Calculated bulk modulus, Poisson's ratio and shear modulus for crystals that contain nitrogen

Below you find the bulk modulus, Poisson's ratio and shear modulus for 9 crystals that contain nitrogen. The numbers are calculated values. We used MACE-MPA-0 in MACE 0.3.16. No calculation is behind the mean atomic mass. You can read it off the formula.

```json
[
  {"crystal": "GaIn3As3N", "structure": "Pmm2", "bulk modulus (GPa)": 64.09, "Poisson's ratio": 0.343, "mean atomic mass (u)": 82, "shear modulus (GPa)": 22.4},
  {"crystal": "Al3AsPN", "structure": "Cm", "bulk modulus (GPa)": 94.42, "Poisson's ratio": 0.330, "mean atomic mass (u)": 33, "shear modulus (GPa)": 36.3},
  {"crystal": "Al2Ga4PN5", "structure": "P3m1", "bulk modulus (GPa)": 128.76, "Poisson's ratio": 0.269, "mean atomic mass (u)": 36, "shear modulus (GPa)": 70.4},
  {"crystal": "Ti4WMo3C4N4", "structure": "P3m1", "bulk modulus (GPa)": 300.75, "Poisson's ratio": 0.384, "mean atomic mass (u)": 48, "shear modulus (GPa)": 76.0},
  {"crystal": "Ga4InN5", "structure": "I-4", "bulk modulus (GPa)": 146.88, "Poisson's ratio": 0.254, "mean atomic mass (u)": 46, "shear modulus (GPa)": 86.4},
  {"crystal": "HfWN2", "structure": "P-6m2", "bulk modulus (GPa)": 190.42, "Poisson's ratio": 0.287, "mean atomic mass (u)": 98, "shear modulus (GPa)": 94.3},
  {"crystal": "TiVMoN3", "structure": "P3m1", "bulk modulus (GPa)": 255.77, "Poisson's ratio": 0.320, "mean atomic mass (u)": 39, "shear modulus (GPa)": 104.7},
  {"crystal": "Y3Sc2AlN6", "structure": "C2/m", "bulk modulus (GPa)": 182.13, "Poisson's ratio": 0.242, "mean atomic mass (u)": 39, "shear modulus (GPa)": 113.7},
  {"crystal": "HfTi2NbN4", "structure": "Pmm2", "bulk modulus (GPa)": 256.66, "Poisson's ratio": 0.302, "mean atomic mass (u)": 53, "shear modulus (GPa)": 116.9}
]
```

In most cases a higher bulk modulus goes with a higher shear modulus. Take Ti4WMo3C4N4 and Y3Sc2AlN6. The bulk modulus of Ti4WMo3C4N4 is higher, 300.75 GPa against 182.13 GPa. But its shear modulus is lower, 76.0 GPa against 113.7 GPa. Among the crystals that contain titanium, 3 in all, the mean bulk modulus is 271.06 GPa. Among the others it is 134.45 GPa.